**Calculated mean nearest-neighbour distance and density for crystals of two elements**

The table below gives the mean nearest-neighbour distance and density of 13 crystals of two elements, calculated with PET-MAD-S 1.6+D3(BJ) in UPET.

```
crystal	structure	mean nearest-neighbour distance (Å)	density (g/cm³)
HfO2	Pca2_1	2.060	10.53
HfC	zinc blende	2.169	10.07
ThO2	fluorite	2.420	10.05
ThS2	Pnma	2.843	7.48
Sn3N4	I-43d	2.052	6.62
SnO2	C2/m	1.987	5.97
ZnS	NiAs type	2.526	5.02
BaS	NiAs type	3.201	4.30
BaCl2	Pnma	3.113	3.96
CaSe	rock salt	2.952	3.84
BP	wurtzite	1.955	3.00
ZrCl4	P2/c	2.395	2.83
CaS	rock salt	2.835	2.63
```

Of the crystals listed, HfO2 has the highest density, at 10.53 g/cm³, and CaS the lowest density, at 2.63 g/cm³. No clear relationship between the mean nearest-neighbour distance and the density emerges from this table.